For 15 crystals that contain antimony, band gaps were calculated with PySCF at the revPBE level, and the results are collected below. Before these calculations, all structures were relaxed with PBEsol. The column of mean atomic masses follows from each formula and needs no calculation.

```
crystal        structure  mean atomic mass (u)  band gap (eV)
B3SbAs2             P3m1                  50.7            0.8
Al4SbAs2P             Pm                  51.3            1.0
Al2SbAs             P3m1                  62.7            0.4
GeSb2S4            I-4m2                  63.5            0.0
Sb3AsS3              R3m                  76.6            1.5
Al2GaSb3            P3m1                  81.5            0.6
InAlSb2            P-4m2                  96.3            0.6
AlGaIn2Sb4         P-4m2                 101.7            0.2
In3SbAs2            P3m1                 102.7            0.0
InSbTe3               Cm                 123.9            0.3
GdSb           rock salt                 139.5            0.0
IrSbTe            Pca2_1                 147.2            0.5
Pt2Sb3          P6_3/mmc                 151.1            0.0
Ag3AuPb3Sb          Pmm2                 158.0            0.0
Ag6Au2Pb6BiSb       Amm2                 163.4            0.0
```

As a rule, a higher mean atomic mass goes along with a smaller band gap in this table. Against this trend, IrSbTe has a higher mean atomic mass than GeSb2S4 (147.2 u and 63.5 u), but its band gap of 0.5 eV is larger than the 0.0 eV of GeSb2S4. Of the crystals listed, 5 contain arsenic. Their mean band gap is 0.7 eV, while the remaining ones average 0.2 eV.